Point defects in crystals that contain oxygen: maximum atomic spin moment and maximum gap near the Fermi level

We calculated the maximum atomic spin moment and maximum gap near the Fermi level of 8 point defects in crystals that contain oxygen. The method was PBEsol, and the program was FLEUR. Before these calculations, all structures had been relaxed with r2SCAN.

```
crystal	crystal structure	defect	max. spin moment of an atom (μB)	max. gap near the Fermi level (eV)
Tl2O	–	25% N, sheet	0.557	0.214
In2CdO4	spinel	Cd vacancy, cell of 27 atoms	0.408	0.903
K2O	antifluorite	N-doped, cell of 24 atoms	0.843	0.978
LaOF	R-3m	Cu interstitial, cell of 25 atoms	0.325	1.825
Zr3TiO8	P-43m	12.5% N	0.383	2.666
Sr2ZrSnO6	I4/m	16.7% N	0.545	2.925
Mg3ZnO4	Cmmm	Zn vacancy, cell of 31 atoms	0.197	3.607
HfO2	Pca2_1	25% Y	0.219	4.202
```

Crystals with a larger maximum gap near the Fermi level tend to have a smaller maximum atomic spin moment. The trend is not strict. Sr2ZrSnO6 with 16.7% N and the Cu interstitial in LaOF run against this trend. Sr2ZrSnO6 with 16.7% N has the larger maximum gap near the Fermi level (2.925 eV against 1.825 eV). Yet its maximum atomic spin moment is larger, at 0.545 μB against 0.325 μB.